The following table gives density and mean nearest-neighbour distance for 7 crystals that contain nitrogen. Each value is a calculated one. The method is LDA, and the program is GPAW.

\begin{tabular}{lrr}
\hline
crystal & density (g/cm³) & mean nearest-neighbour distance (Å) \\
\hline
TaMoN2 (P4/mmm) & 12.7 & 2.147 \\
AlSbAsN (P3m1) & 5.0 & 2.142 \\
Ta2VN3 (P-6) & 12.3 & 2.028 \\
GaBSbN (P-6m2) & 5.1 & 2.003 \\
Mn6NiPtN2 (P4/mmm) & 10.3 & 1.977 \\
Al6AsN5 (P31m) & 3.6 & 1.927 \\
Al3GaB2N6 (P3m1) & 3.9 & 1.718 \\
\hline
\end{tabular}

- The density ranges from 3.6 g/cm³ for Al6AsN5 to 12.7 g/cm³ for TaMoN2.
- The density and the mean nearest-neighbour distance tend to rise together. A higher density usually goes with a larger mean nearest-neighbour distance.
- Mn6NiPtN2 and AlSbAsN go against this trend. Mn6NiPtN2 has the higher density of the two, 10.3 g/cm³ against 5.0 g/cm³. Yet its mean nearest-neighbour distance is smaller: 1.977 Å against 2.142 Å.
- A mean density of 4.2 g/cm³ holds for the 3 crystals that contain aluminium. The other crystals have a mean density of 10.1 g/cm³.